The table below lists the maximum gap near the Fermi level and maximum atomic spin moment of 7 point defects in crystals that contain oxygen. All values were calculated with LDA in CP2K 2026.2. These calculations were performed on structures relaxed in advance with PBE.

| crystal | crystal structure | defect | max. gap near the Fermi level (eV) | max. spin moment of an atom (μB) |
|---|---|---|---|---|
| SiO2 | C2 | B-doped, cell of 24 atoms | 6.40 | 0.246 |
| CrAl3O6 | R3 | Sn-doped, cell of 40 atoms | 1.77 | 3.251 |
| ZrO2 | P4_2/nmc | 25% N | 1.07 | 0.842 |
| Y2O3 | Ia-3 | Y vacancy (site 2 of 2), cell of 39 atoms | 4.05 | 0.303 |
| PbTiO3 | I4/m | 12.5% V | 1.82 | 0.928 |
| AlGaO3 | R3c | Ga vacancy, cell of 39 atoms | 3.24 | 0.508 |
| V2ZnO6 | C2 | Zn vacancy, cell of 35 atoms | 2.54 | 0.000 |

Of the crystals in the table, B-doped SiO2 had the largest maximum gap near the Fermi level, at 6.40 eV, and ZrO2 with 25% N the smallest, at 1.07 eV. On the whole, the maximum atomic spin moment decreased as the maximum gap near the Fermi level increased, so that crystals with a larger maximum gap near the Fermi level mostly had a smaller maximum atomic spin moment. An exception to this tendency was the Y vacancy in Y2O3: its maximum gap near the Fermi level was larger than that of the Zn vacancy in V2ZnO6 (4.05 eV against 2.54 eV), yet its maximum atomic spin moment was larger (0.303 μB against 0.000 μB).